# Effective electron mass and minimum direct gap of crystals that contain oxygen

This page lists the effective electron mass and minimum direct gap of 9 crystals that contain oxygen. I calculated all values with PBE+U in VASP 6.6.1. Before these calculations, the structures had been relaxed with PBEsol.

```
crystal	electron mass (mₑ)	minimum direct gap (eV)
Zr3HfO8 (Cm)	2.43	4.8
KYHf2O6 (I-42m)	1.39	4.3
Li2NbSbO6 (R-3)	0.71	3.3
Li2TaNbO6 (R-3)	0.61	2.9
KYTi2O6 (I-42m)	1.51	2.7
Ti2GePbO6 (P4/mmm)	0.28	2.4
HfTiPb2O6 (P4/mmm)	0.27	2.3
ZrTiPb2O6 (P4/mcc)	0.29	2.2
CdSnH2O4 (Pm)	0.25	1.2
```

Of all entries, Zr3HfO8 has the largest effective electron mass, at 2.43 mₑ, and CdSnH2O4 has the smallest, at 0.25 mₑ. Crystals with a larger effective electron mass mostly have a larger minimum direct gap as well, though not in every case.

One case against the trend: for KYTi2O6 the effective electron mass is 1.51 mₑ and the minimum direct gap is 2.7 eV, for Li2NbSbO6 the effective electron mass is 0.71 mₑ and the minimum direct gap is 3.3 eV. The larger effective electron mass here comes with the smaller minimum direct gap. Mean effective electron mass: 0.28 mₑ for the 3 crystals that contain lead, 1.15 mₑ for all others. These calculations say nothing about whether every crystal listed here can actually be made, and some are known only on paper.